The table below gives the work function, mean nearest-neighbour distance and surface energy of 13 films that contain silicon, calculated with r2SCAN in VASP 6.6.1.

| crystal | crystal structure | film | work function (eV) | mean nearest-neighbour distance (Å) | surface energy (J/m²) |
|---|---|---|---|---|---|
| TaWMoSi6(100) | Fmm2 | 9.1 Å | 4.2 | 2.56 | 2.3 |
| HfTiSi3Ge(100) | C2 | 4.3 Å | 4.1 | 2.48 | 1.4 |
| PdPtSi2(010) | Pmc2_1 | 18.0 Å | 4.8 | 2.41 | 2.1 |
| HfSiSe(100) | P4/nmm | 5.4 Å | 4.5 | 2.64 | 1.8 |
| MoSi2(0001) | P6_222 | 11.0 Å | 4.1 | 2.50 | 2.1 |
| HfSi(100) | Pnma | 17.1 Å | 2.7 | 2.56 | 2.6 |
| SrAuSi3(100) | I4mm | 6.6 Å | 4.0 | 2.65 | 0.8 |
| Nb2MoSi6(001) | C222 | 6.5 Å | 3.9 | 2.55 | 2.3 |
| TiSi2(001) | Cmcm | 8.9 Å | 4.5 | 2.46 | 1.7 |
| ZrTiSi4(001) | C2/m | 14.4 Å | 4.3 | 2.50 | 1.5 |
| LaSi(001) | Pnma | 6.0 Å | 3.0 | 2.71 | 1.0 |
| TiSiGe(100) | Fdd2 | 3.7 Å | 4.0 | 2.48 | 1.6 |
| PtSi(010) | Pnma | 5.4 Å | 4.9 | 2.38 | 1.6 |

Within this set, knowing the mean nearest-neighbour distance of a crystal says little about its surface energy. The highest surface energy in the table belongs to HfSi(100) (2.6 J/m²). The lowest surface energy belongs to SrAuSi3(100) (0.8 J/m²).